### A table of ionisation energy, band gap and electron affinity for films that contain antimony

We used SIESTA 5.4.2 with AM05 to calculate the ionisation energy, band gap and electron affinity of 10 films that contain antimony, and the table summarizes what came out. Each structure was first relaxed with PBEsol, and these calculations started from the result.

```
crystal            crystal structure                    film  ionisation energy (eV)  band gap (eV)  electron affinity (eV)
Sr2Zn2SbAsF2(100)                  –  8 Å, Sb at the surface                   2.996          0.731                   2.264
SrZn2Sb2(11-20)                P-3m1                   6.7 Å                   3.526          0.602                   2.923
SrCaCd4Sb4(010)                 C2/m                   7.0 Å                   3.857          0.535                   3.323
In5BiSb4(100)                   Imm2                   7.0 Å                   4.331          0.178                   4.154
AlGaInSb3(100)                  Imm2                   8.9 Å                   4.448          0.736                   3.713
GaInSb2(11-20)                  P3m1                   8.9 Å                   4.622          1.042                   3.580
AlSb(10-10)                 wurtzite                  11.3 Å                   4.666          1.062                   3.604
GaIn2Sb3(11-20)                 P3m1                   4.5 Å                   4.691          1.179                   3.512
In6SbAs3P2(10-10)               P31m                  19.3 Å                   4.718          0.681                   4.036
GaInSbAs(11-20)                 P3m1                   6.4 Å                   4.757          0.416                   4.341
```

The ionisation energy tends to follow the electron affinity, being higher for most crystals whose electron affinity is larger. A counterexample is In5BiSb4(100), whose electron affinity (4.154 eV) is larger than that of GaIn2Sb3(11-20) (3.512 eV) but whose ionisation energy (4.331 eV) is lower than the value for GaIn2Sb3(11-20) (4.691 eV).

Across the table, the electron affinity ranges from 2.264 eV for Sr2Zn2SbAsF2(100) to 4.341 eV for GaInSbAs(11-20). The 3 crystals that contain strontium have a mean electron affinity of 2.837 eV, compared with 3.849 eV for the others.